Calculated values of band gaps follow for 12 crystals that contain chlorine. Method: LDA. Program: VASP. Relaxation of the structures was done first, with PBE. The column of mean atomic mass needs no calculation, only the formula.

```json
[
  {"crystal": "Na2V3Cl8 (R-3m)", "mean atomic mass (u)": 37.1, "band gap (eV)": 0.809},
  {"crystal": "K3Fe2Cl7 (I4/mmm)", "mean atomic mass (u)": 39.8, "band gap (eV)": 0.000},
  {"crystal": "K3Co2Cl7 (I4/mmm)", "mean atomic mass (u)": 40.3, "band gap (eV)": 0.000},
  {"crystal": "Na5I2Cl3 (C2/m)", "mean atomic mass (u)": 47.5, "band gap (eV)": 3.109},
  {"crystal": "TlClO4 (F-43m)", "mean atomic mass (u)": 50.6, "band gap (eV)": 4.328},
  {"crystal": "CsKSnCl6 (F-43m)", "mean atomic mass (u)": 55.9, "band gap (eV)": 2.343},
  {"crystal": "K2HgSnCl6 (P4/mmm)", "mean atomic mass (u)": 61.0, "band gap (eV)": 0.000},
  {"crystal": "Rb2HfCl6 (Fm-3m)", "mean atomic mass (u)": 62.5, "band gap (eV)": 3.938},
  {"crystal": "BaClF (P4/nmm)", "mean atomic mass (u)": 63.9, "band gap (eV)": 5.154},
  {"crystal": "Na2Hf3Cl8 (R-3m)", "mean atomic mass (u)": 66.5, "band gap (eV)": 0.000},
  {"crystal": "Ag2BrCl (P4/mmm)", "mean atomic mass (u)": 82.8, "band gap (eV)": 0.342},
  {"crystal": "Ag2BrCl (R-3m)", "mean atomic mass (u)": 82.8, "band gap (eV)": 0.475}
]
```

The band gap and the mean atomic mass appear unrelated across this table. The 4 crystals that contain potassium have a mean band gap of 0.586 eV. The others average 2.269 eV.